The table below lists the lattice parameter a, basal-plane Drude plasma energy, c-axis product of resistivity and mean free path and Fermi velocity of 6 crystals of space group R-3m, calculated with PBE+D3(BJ) in VASP.

```
crystal,a (Å),basal-plane Drude plasma energy (eV),c-axis product of resistivity and mean free path (×10⁻¹⁶ Ω m²),mean Fermi velocity (×10⁵ m/s)
Ca2P,4.162,2.4,33.7,2.8
CaSi2,3.795,2.0,35.4,4.0
Ca2N,3.567,3.2,208.7,4.4
ScCl,3.461,2.0,47.8,0.9
NbSe2,3.415,4.9,37.6,4.7
ZrF,3.260,1.8,144.9,2.4
```

Where basal-plane Drude plasma energy is higher, Fermi velocity is usually higher too. Compare Ca2P with CaSi2. The basal-plane Drude plasma energy of Ca2P is higher (2.4 eV against 2.0 eV), yet its Fermi velocity (2.8 ×10⁵ m/s) is lower than that of CaSi2 (4.0 ×10⁵ m/s).